### Table of change in volume per atom and distance to the site's neighbours for a set of point defects in crystals that contain zirconium

For this screening we calculated the change in volume per atom and distance to the site's neighbours of 8 point defects in crystals that contain zirconium using PBE+D3(BJ) as implemented in VASP 6.6.1, and the results are collected in the table.

```
crystal	crystal structure	defect	change in volume (%)	mean distance to neighbours (Å)
ZrHf2SnS8	P2/m	Ta-doped, cell of 24 atoms	-2.2	2.48
ZrBr3	P6_3/mcm	25% Ti	-1.4	2.62
ZrPCl	P3m1	Se-doped, +0.8% biaxial strain in the (0001) plane, cell of 27 atoms	-1.3	2.72
ZrHfTe2S2	Pm	25% As	-1.2	2.63
ZrSe2	CdI2 type	P-doped, +0.75% biaxial strain in the (0001) plane, cell of 27 atoms	-1.0	2.55
Zr2Hf2Se5S3	P3m1	6.67% Cl	-0.5	2.69
ZrTe2	CdI2 type	Br-doped, −0.75% biaxial strain in the (0001) plane, cell of 27 atoms	0.2	2.80
ZrHf3S8	C2/m	6.25% Br	0.8	2.76
```

At the top of the range, the distance to the site's neighbours of Br-doped ZrTe2 is largest, at 2.80 Å. At the bottom sits Ta-doped ZrHf2SnS8, with 2.48 Å. Sorting the table by distance to the site's neighbours shows that the change in volume per atom mostly increases along with it, in the sense that a larger distance to the site's neighbours tends to go with a larger change in volume per atom. An exception to this trend shows up with Se-doped ZrPCl and P-doped ZrSe2. Although Se-doped ZrPCl has the larger distance to the site's neighbours of the two (2.72 Å against 2.55 Å), its change in volume per atom is smaller, at −1.3 % against −1.0 %.